# Density and elastic constant C12 across crystals that contain gallium

For 12 crystals that contain gallium, I give the density and elastic constant C12 below. These are calculated values, obtained with PET-MAD-S 1.6+D3(BJ) as implemented in UPET.

| crystal | structure | density (g/cm³) | C12 (GPa) |
|---|---|---|---|
| AlGa3TlN5 | R3m | 6.98 | 107.22 |
| GaInAsN | P3m1 | 6.08 | 61.84 |
| Ga2InSb3 | P3m1 | 5.64 | 31.31 |
| Sc2GaN3 | P-3m1 | 5.31 | 138.39 |
| Ga3In5Se6S2 | P3m1 | 5.13 | 26.20 |
| Ga8Te2Se5S | P3m1 | 5.06 | 23.82 |
| Ga4TeSe2S | R3m | 4.97 | 24.04 |
| Ga8Se7S | P3m1 | 4.95 | 27.66 |
| AlGaTe2 | P3m1 | 4.77 | 19.90 |
| AlGaSbP | R3m | 4.30 | 41.00 |
| Al3GaPN3 | P6_3mc | 3.69 | 113.38 |
| GaAlP2 | P3m1 | 3.27 | 54.80 |

AlGa3TlN5 has the highest density here (6.98 g/cm³), while GaAlP2 has the lowest (3.27 g/cm³). There is no evident trend connecting the elastic constant C12 with the density in these data. The crystals that contain phosphorus, 3 in number, average 3.75 g/cm³ in density, while the rest average 5.43 g/cm³.